The table below lists the band gap and effective electron mass of 9 crystals that contain hydrogen, which we calculate with r2SCAN+D3(BJ) in VASP. The formula gives the mean atomic mass, so no calculation enters it.

```
crystal              mean atomic mass (u)  band gap (eV)  electron mass (mₑ)
H3CF (P2_1/c)                        6.81            7.7                1.04
H2Se (P4_2nm)                       27.00            4.1                0.30
ScH4NF4 (I4/mcm)                    13.90            6.8                0.59
TeH2O4 (P2_12_12_1)                 27.66            2.3                0.57
PH2C8OF3 (P-1)                      13.47            1.5                3.29
H3CBr (P2_1/c)                      18.99            4.8                1.19
ZnGe2H6 (P2_1/c)                    24.08            2.8                0.45
H3CCl (P2_1/c)                      10.10            5.8                1.59
CsH (rock salt)                     66.96            2.6                0.46
```

Of all crystals in the table, PH2C8OF3 has the largest effective electron mass (3.29 mₑ) and H2Se the smallest (0.30 mₑ). As a rule, where the mean atomic mass is higher, the effective electron mass is smaller. Compare TeH2O4 with ZnGe2H6: TeH2O4 has the higher mean atomic mass, 27.66 u against 24.08 u, while its effective electron mass of 0.57 mₑ is larger than the 0.45 mₑ of ZnGe2H6. The series H3CF 1.04 mₑ, H3CCl 1.59 mₑ, H3CBr 1.19 mₑ replaces one element by the next one down its group, yet the effective electron mass follows no steady trend. Averaging the effective electron mass gives 1.78 mₑ over the 4 crystals that contain carbon and 0.47 mₑ over the others.